### Crystals of four elements: mean nearest-neighbour distance and density

This table holds 10 crystals of four elements. The mean nearest-neighbour distance and density shown for each were calculated with rev-vdW-DF2 in VASP 6.6.1.

```
crystal,mean nearest-neighbour distance (Å),density (g/cm³)
ZnCuSnO3 (P4mm),2.03,5.4
MoSnSeS3 (P3m1),2.53,5.1
GaInGe2Se5 (P3m1),2.70,5.7
Nb3WTe7S (Pm),2.73,7.6
CdSnSeS (Pm),2.73,5.9
ScGe3BiTe6 (R3m),2.89,6.3
Sn2Sb2Te4S (P-3m1),3.02,6.1
BiSbTe2Se (C2/m),3.02,6.9
GeSnSb4Te8 (P2/m),3.03,6.3
GeSnBi4Te8 (Cm),3.05,7.3
```

No crystal in the table has a density above that of Nb3WTe7S (7.6 g/cm³) or below that of MoSnSeS3 (5.1 g/cm³). As a rule, where the mean nearest-neighbour distance is larger, the density is higher too. Compare GeSnSb4Te8 with Nb3WTe7S: with mean nearest-neighbour distance values of 3.03 Å and 2.73 Å, the mean nearest-neighbour distance of GeSnSb4Te8 is larger. Its density, however, is lower, at 6.3 g/cm³ against 7.6 g/cm³. If I take only the 6 crystals that contain tellurium, the mean density is 6.8 g/cm³. Without them it is 5.5 g/cm³.